For 9 crystals of two elements, the effective electron mass, minimum direct gap and effective hole mass were computed at the LDA level with PySCF 2.15.1. The values are given in the table. The geometries were taken from an earlier relaxation with PBEsol.

| crystal | structure | electron mass (mₑ) | minimum direct gap (eV) | hole mass (mₑ) |
|---|---|---|---|---|
| SiO2 | P4_12_12 | 3.55 | 6.00 | 1.699 |
| CaF2 | fluorite | 0.54 | 7.31 | 1.870 |
| GeO2 | P4_12_12 | 0.45 | 3.24 | 2.496 |
| SrSe | rock salt | 0.36 | 2.70 | 0.369 |
| BP | zinc blende | 0.30 | 3.44 | 0.287 |
| BAs | zinc blende | 0.29 | 3.34 | 0.239 |
| GaN | wurtzite | 0.17 | 1.89 | 0.464 |
| GaN | zinc blende | 0.16 | 1.73 | 0.352 |
| Si3Ge5 | P-43m | 0.10 | 0.50 | 0.126 |

In general, a larger minimum direct gap went together with a larger effective electron mass, although not in every case. The comparison of BP with GeO2 ran counter to this: a minimum direct gap of 3.44 eV against 3.24 eV came with an effective electron mass of 0.30 mₑ against 0.45 mₑ, so the effective electron mass of BP was smaller. BAs and SrSe also departed from the trend. Although the minimum direct gap of BAs (3.34 eV) was larger than that of SrSe (2.70 eV), the effective electron mass of BAs was smaller, at 0.29 mₑ compared with 0.36 mₑ.